# Table of mean nearest-neighbour distance and surface energy for films with (001) faces

Each row is one of 14 films with (001) faces. The columns give the mean nearest-neighbour distance and surface energy. These were calculated in UPET 0.3.1 with PET-OMat-S.

\begin{tabular}{lrrrr}
\hline
crystal & crystal structure & film & mean nearest-neighbour distance (Å) & surface energy (J/m²) \\
\hline
TiO2(001) & P4\_2/mnm & 7.4 Å & 1.8846 & 1.51 \\
LuTaO4(001) & P2/c & 10.5 Å & 1.9508 & 1.28 \\
AlN(001) & rock salt & 8.1 Å & 2.0199 & 1.29 \\
GaN(001) & rock salt & 10.7 Å & 2.1108 & 0.78 \\
Zr3CN2(001) & I4/mmm & 14.0 Å & 2.2753 & 0.97 \\
CoNiSi4(001) & C2/m & 12.9 Å & 2.3045 & 1.59 \\
InN(001) & rock salt & 11.6 Å & 2.3330 & 0.67 \\
Fe(001) & fcc & 5.5 Å & 2.4448 & 2.47 \\
VNi2(001) & Immm & 18.8 Å & 2.5048 & 2.52 \\
Al3Ru2(001) & I4/mmm & 7.1 Å & 2.5389 & 1.21 \\
TaAl12(001) & Im-3 & 7.7 Å & 2.7213 & 1.09 \\
Pt2Mo(001) & Immm & 4.1 Å & 2.7575 & 2.25 \\
BaZn2(001) & Imma & 8.2 Å & 2.8316 & 0.50 \\
Pb2TeSe(001) & C2/m & 14.5 Å & 3.0091 & 0.25 \\
\hline
\end{tabular}

The mean nearest-neighbour distance varies without a clear pattern as the surface energy changes. The largest value of the surface energy is 2.52 J/m², for VNi2(001). The smallest is 0.25 J/m², for Pb2TeSe(001).